This table collects calculated layer spacing and effective electron mass for 12 sheets that contain sulfur, obtained with PBE+D3(BJ) in VASP.

```
crystal,form,layer spacing (Å),electron mass (mₑ)
GeS2,3 layers,5.447,0.240
ZrS2,2 layers,5.745,0.488
HfS2,5 layers,5.754,0.438
SnS2,4 layers,5.847,0.361
Hf3SeS5,3 layers,5.849,0.418
MoS2,2 layers,6.025,0.687
WMoSeS3,2 layers,6.137,0.673
Ga2SeS,3 layers,7.801,0.180
InS,2 layers,8.059,0.221
In4TeSeS2,2 layers,8.454,0.181
In3TeSeS,2 layers,8.505,0.167
Sb6Te6Se2S,2 layers,9.769,0.107
```

The layer spacing ranges from 5.447 Å for GeS2 to 9.769 Å for Sb6Te6Se2S. Where the layer spacing is larger, the effective electron mass is usually smaller. MoS2 has a larger layer spacing than GeS2 (6.025 Å against 5.447 Å), yet its effective electron mass is larger: 0.687 mₑ against 0.240 mₑ. Averaged over the 3 crystals that contain tellurium, the layer spacing is 8.909 Å, compared with 6.296 Å for the rest.